Calculations with PBEsol in SIESTA gave the degree of spin polarisation near the Fermi level, formation energy, maximum atomic spin moment and density of states near the Fermi level shown here for 19 crystals of two elements.

```
crystal            degree of spin polarisation (%)  formation energy (eV/atom)  max. spin moment of an atom (μB)  DOS within 0.2 eV of the Fermi level (states/eV per atom)
MnAg3 (Cmmm)                                  40.5                       0.218                               4.1                                                        0.5
CrP (zinc blende)                              8.7                       0.155                               2.3                                                        0.5
Fe3Ge (P6_3/mmc)                              30.8                      -0.094                               2.2                                                        0.6
Fe3Pd2 (I4/mmm)                               45.3                      -0.032                               2.8                                                        0.7
FeNi (WC type)                                47.9                       0.008                               2.4                                                        0.9
Co3Pd (Imm2)                                  69.0                       0.086                               1.7                                                        0.9
Fe2Ni3 (C2/m)                                 64.5                      -0.041                               2.6                                                        0.9
CoCu (Cmmm)                                   65.5                       0.142                               1.6                                                        0.9
Co3Si2 (P-6m2)                                28.5                      -0.376                               0.5                                                        0.9
Co3Pd (P-6m2)                                 68.2                       0.085                               1.7                                                        1.0
CoPd (WC type)                                73.7                       0.106                               1.9                                                        1.0
NiCu (C2/m)                                   26.7                       0.042                               0.1                                                        1.1
Co4Pd (I4/mmm)                                70.2                       0.060                               1.7                                                        1.1
CoPd (R-3m)                                   74.7                       0.116                               1.9                                                        1.1
NiCu (P4/nmm)                                 56.1                       0.024                               0.4                                                        1.1
Co2Cu (P2/m)                                  70.7                       0.148                               1.6                                                        1.1
MnFe2 (CdI2 type)                             10.4                       0.055                               0.9                                                        1.4
NiPd (C2/m)                                   78.1                       0.044                               0.8                                                        1.5
NiPd (P-3m1)                                  75.6                       0.092                               0.8                                                        1.9
```

Crystals with a higher density of states near the Fermi level tend to have a smaller maximum atomic spin moment. Against the trend, Co4Pd, although its density of states near the Fermi level (1.1 states/eV per atom) is higher than that of Co3Si2 (0.9 states/eV per atom), has a maximum atomic spin moment of 1.7 μB, which is larger than the 0.5 μB of Co3Si2. A further exception is CoPd (R-3m): its density of states near the Fermi level is higher than that of CoCu (1.1 states/eV per atom against 0.9 states/eV per atom), yet its maximum atomic spin moment is larger (1.9 μB against 1.6 μB). The largest maximum atomic spin moment in the table belongs to MnAg3 (4.1 μB), the smallest maximum atomic spin moment to NiCu (C2/m) (0.1 μB). Averaged over the 4 crystals that contain copper, the maximum atomic spin moment is 0.9 μB. Over the others it is 1.9 μB.